# Volume per atom and maximum zone-centre phonon frequency without LO shift of crystals that contain lead

For 9 crystals that contain lead, we compute the volume per atom and maximum zone-centre phonon frequency without LO shift with PET-OMat-S, using UPET, and collect the results in the table below.

| crystal | volume per atom (Å³) | max. phonon at Γ, no LO shift (cm⁻¹) |
|---|---|---|
| Si4PbC5 (P3m1) | 11.9 | 900.44 |
| Si3Pb2C5 (Cm) | 13.3 | 805.63 |
| AgPbN (P6_3mc) | 18.5 | 388.36 |
| SiGe2Pb (P3m1) | 27.3 | 341.73 |
| Ge2Pb3C (I-4m2) | 28.3 | 386.19 |
| ZnPb2Te2Se (I4mm) | 30.1 | 150.27 |
| SnPb4TeSe4 (R3m) | 30.6 | 149.65 |
| Pb2TeS (P4/mmm) | 31.5 | 81.49 |
| SnPbTeSe (R3m) | 31.6 | 128.79 |

The maximum zone-centre phonon frequency without LO shift and the volume per atom mostly move in opposite directions: a higher maximum zone-centre phonon frequency without LO shift usually comes with a smaller volume per atom. Compared with SiGe2Pb, Ge2Pb3C goes against the trend. It has a higher maximum zone-centre phonon frequency without LO shift, 386.19 cm⁻¹ instead of 341.73 cm⁻¹, and still its volume per atom of 28.3 Å³ is larger than the 27.3 Å³ of SiGe2Pb.

Taking the 3 crystals that contain carbon as one group, we obtain a mean maximum zone-centre phonon frequency without LO shift of 697.42 cm⁻¹. The other crystals give 206.72 cm⁻¹. The highest maximum zone-centre phonon frequency without LO shift we find is that of Si4PbC5, 900.44 cm⁻¹, and the lowest maximum zone-centre phonon frequency without LO shift is that of Pb2TeS, 81.49 cm⁻¹.